The table below lists the change in volume per atom and density of states near the Fermi level of 8 point defects in crystals that contain palladium, all calculated with PBEsol in the unnamed plane-wave code.

```
crystal,crystal structure,defect,change in volume (%),DOS within 0.4 eV of the Fermi level (states/eV per atom)
Pd2Pt2Si3Ge,Pm,"16.7% Bi, −1.6% biaxial strain in the (001) plane",8.9,0.4
CuPd,CsCl type,12.5% Pt,2.2,0.8
AlPd,P2_13,"Cd-doped, cell of 32 atoms",1.3,0.3
ThAl8Pd4,I4/mmm,6.25% Zn,0.1,0.3
Fe3Co5Pd2,P3m1,11.1% Cu,0.0,1.2
Pd5GeSn,P4/mmm,"Cd-doped, cell of 28 atoms",-0.1,0.3
MnFe2Ni5Pd4,Pmm2,10% Co,-0.1,0.8
PdSe2,Pa-3,"Ni-doped, cell of 24 atoms",-2.1,0.6
```

Pd2Pt2Si3Ge with 16.7% Bi has the largest change in volume per atom in the table, at 8.9 %. The smallest change in volume per atom belongs to Ni-doped PdSe2, at -2.1 %. Knowing the change in volume per atom of a crystal here tells you little about its density of states near the Fermi level.